**Crystals that contain iron, calculated net spin moment per atom and density of states near the Fermi level**

For 6 crystals that contain iron, the net spin moment per atom and density of states near the Fermi level were calculated with PBEsol using GPAW 26.7.0. The results are given below. The geometries used here had been relaxed with r2SCAN. Unlike the other columns, the mean atomic mass follows directly from the formula.

| crystal | structure | mean atomic mass (u) | net moment per atom (μB) | DOS within 0.2 eV of the Fermi level (states/eV per atom) |
|---|---|---|---|---|
| TaFePb2O6 | Pmm2 | 74.7 | 0.451 | 0.2 |
| Ba2NbFeO6 | P4/mmm | 51.9 | 0.409 | 0.3 |
| NbFePb2O6 | P4/mmm | 65.9 | 0.387 | 0.3 |
| TlFeAg2S4 | I-4 | 75.5 | 0.529 | 0.4 |
| InFeO3 | R3c | 43.7 | 0.946 | 0.6 |
| Fe2O3 | R-3c | 31.9 | 1.377 | 1.3 |

Of the crystals listed, Fe2O3 has the largest net spin moment per atom (1.377 μB) and NbFePb2O6 the smallest net spin moment per atom (0.387 μB). In most cases, a higher density of states near the Fermi level goes with a larger net spin moment per atom. The tendency does not hold for NbFePb2O6 and TaFePb2O6. The density of states near the Fermi level of NbFePb2O6 is higher, 0.3 states/eV per atom against 0.2 states/eV per atom, but its net spin moment per atom, 0.387 μB, is smaller than that of TaFePb2O6, 0.451 μB.